For this table we calculated the band gaps of 10 crystals of space group Imm2, using HSE06 as implemented in the unnamed code. The structures used here were relaxed beforehand with PBEsol. No calculation was needed for the mean atomic mass, because it is set by the formula of each crystal.

| crystal | mean atomic mass (u) | band gap (eV) |
|---|---|---|
| TiTaNbC3 | 60 | 0.0 |
| Nb2CS | 57 | 0.0 |
| Na3LiAgBr2Cl3 | 45 | 4.3 |
| TiTaWC3 | 75 | 0.0 |
| TiTaVC3 | 53 | 0.0 |
| KYPdO3 | 47 | 2.6 |
| AlInBAs3 | 63 | 0.9 |
| AlGa2N3 | 35 | 3.8 |
| MgZn2O3 | 34 | 3.2 |
| Al3In2P5 | 47 | 1.9 |

If you split the table, the 4 crystals that contain carbon come to a mean band gap of 0.0 eV, compared with 2.8 eV for the rest. Looking at band gap and mean atomic mass side by side, most crystals with a larger band gap show a lower mean atomic mass. The trend does not hold for AlInBAs3 and TiTaVC3. AlInBAs3 has a larger band gap than TiTaVC3 (0.9 eV and 0.0 eV). Its mean atomic mass of 63 u is still higher than the 53 u of TiTaVC3.